### Cobalt-doped crystals: change in volume per atom and distance to the site's neighbours

Calculated with rev-vdW-DF2 in VASP, the change in volume per atom and distance to the site's neighbours of 7 cobalt-doped crystals are collected in the table below.

| crystal | crystal structure | defect | change in volume (%) | mean distance to neighbours (Å) |
|---|---|---|---|---|
| CrAlCl2O2 | Pmm2 | Co-doped, cell of 24 atoms | -0.6 | 2.07 |
| AlInTeSe | P3m1 | Co-doped, cell of 32 atoms | -3.3 | 2.40 |
| NbFeSe4 | P-6m2 | Co-doped, cell of 24 atoms | 0.0 | 2.40 |
| NiTeSe | P3m1 | Co-doped, cell of 27 atoms | 0.1 | 2.46 |
| WSe2 | P6_3/mmc | Co-doped, cell of 24 atoms | -0.1 | 2.47 |
| MnPS3 | C2/m | Co-doped, cell of 30 atoms | -1.8 | 2.48 |
| NiTe2 | C2/m | Co-doped, −0.75% biaxial strain in the (10-10) plane, cell of 24 atoms | -0.2 | 2.54 |

In this table, the distance to the site's neighbours and the change in volume per atom show no clear relation. The largest distance to the site's neighbours in the table belongs to Co-doped NiTe2 (2.54 Å), the smallest to Co-doped CrAlCl2O2 (2.07 Å).